Table of transverse speed of sound and elastic constant C33 for crystals that contain niobium

This page collects the calculated transverse speed of sound and elastic constant C33 of 9 crystals that contain niobium, obtained with PET-MAD-S 1.6 in UPET 0.3.1.

```
crystal	structure	transverse speed of sound (km/s)	C33 (GPa)
Ta2NbV3N6	P-6	4.60	684
TaNbCN	P4/mmm	3.22	590
ZrHfNb2N4	P-6m2	4.33	550
TaNbB2	P4/mmm	3.82	518
ZrNbN2	P4/mmm	3.50	496
TaNbC2	P3m1	3.45	351
Hf2Nb3N5	R-3m	3.17	337
TaNbRu2	P4/mmm	2.00	262
NaNbSeS	P-6m2	3.04	123
```

A higher elastic constant C33 tends to go with a higher transverse speed of sound. Compare TaNbCN and TaNbB2: the elastic constant C33 of TaNbCN is higher (590 GPa against 518 GPa), but its transverse speed of sound is lower (3.22 km/s against 3.82 km/s). Mean elastic constant C33: 531 GPa for the 5 crystals that contain nitrogen, 314 GPa for the others. Ta2NbV3N6 tops the table in elastic constant C33 with 684 GPa, while NaNbSeS is at the bottom with 123 GPa.